# Calculated maximum instantaneous d-shell moment and maximum lasting d-shell moment of crystals that contain oxygen

Calculated values of maximum instantaneous d-shell moment and maximum lasting d-shell moment follow for 12 crystals that contain oxygen. Method: PBEsol+DMFT. Program: w2dynamics. Before these calculations, each structure was relaxed using r2SCAN. The DMFT results are for the paramagnetic state at 600 K. Mean atomic mass is not a calculated result. It follows from the formula.

```
crystal,mean atomic mass (u),max. instantaneous moment of a d shell (μB),max. lasting moment of a d shell (μB)
CaMnO2 (Pmmm),31.75,4.878,4.9
MnO (P4_2/mmc),35.47,4.764,4.7
Ba2TaFeO6 (P4/mmm),60.74,4.681,4.6
CaYFe2O5 (P4/mmm),35.63,4.165,4.1
BaFeO3 (cubic perovskite),48.23,3.965,3.8
CrIn2TeO8 (Cmmm),44.77,2.363,2.0
V2WO6 (P4_2/mnm),42.41,2.153,1.9
La2NiO4 (I4/mmm),57.22,1.880,1.8
VAu3O4 (I-42m),88.23,1.521,0.0
ZrTiO2 (P321),42.77,1.463,0.0
ZnGa2In2CuO8 (Pm),44.71,0.967,0.9
BaCu3O4 (Cmmm),49.00,0.909,0.5
```

Of the crystals listed, CaMnO2 has the largest maximum instantaneous d-shell moment (4.878 μB). The smallest belongs to BaCu3O4 (0.909 μB). Crystals with a larger maximum instantaneous d-shell moment mostly have a larger maximum lasting d-shell moment as well. One exception: VAu3O4 has a larger maximum instantaneous d-shell moment than ZnGa2In2CuO8, 1.521 μB against 0.967 μB, but a smaller maximum lasting d-shell moment, 0.0 μB against 0.9 μB.